The following table holds calculated values of the distance to the site's neighbours and change in volume per atom for 9 phosphorus-doped crystals. The calculations were done with GFN1-xTB in tblite 0.8.0.

| crystal | crystal structure | defect | mean distance to neighbours (Å) | change in volume (%) |
|---|---|---|---|---|
| W4SeS7 | P3m1 | P-doped, cell of 48 atoms | 2.4615 | −0.799 |
| GaAs | wurtzite | P-doped, cell of 36 atoms | 2.4553 | −0.475 |
| TiS | WC type | P-doped, cell of 54 atoms | 2.5295 | −0.081 |
| SiGe | R-3m | P-doped, −1% biaxial strain in the (0001) plane, cell of 28 atoms | 2.4175 | −0.051 |
| Si3Ge2C | P3m1 | P-doped, +2.25% biaxial strain in the (0001) plane, cell of 24 atoms | 2.2749 | 0.867 |
| SiC | P6_3mc | P-doped, −1% biaxial strain in the (0001) plane, cell of 32 atoms | 2.2021 | 2.001 |
| TiC | rock salt | P-doped, cell of 32 atoms | 2.3183 | 3.432 |
| Si5PbC6 | P3m1 | P-doped, cell of 36 atoms | 2.2364 | 3.743 |
| Ti2CN | I4_1/amd | P-doped, cell of 32 atoms | 2.3250 | 3.949 |

The largest change in volume per atom in the table is found for P-doped Ti2CN (3.949 %), and the smallest for P-doped W4SeS7 (−0.799 %). The distance to the site's neighbours and the change in volume per atom broadly run in opposite directions: the crystals with a larger distance to the site's neighbours mostly have a smaller change in volume per atom. This does not hold for P-doped Ti2CN and P-doped SiC. The distance to the site's neighbours of P-doped Ti2CN is larger (2.3250 Å against 2.2021 Å), but its change in volume per atom is larger, at 3.949 % against 2.001 %.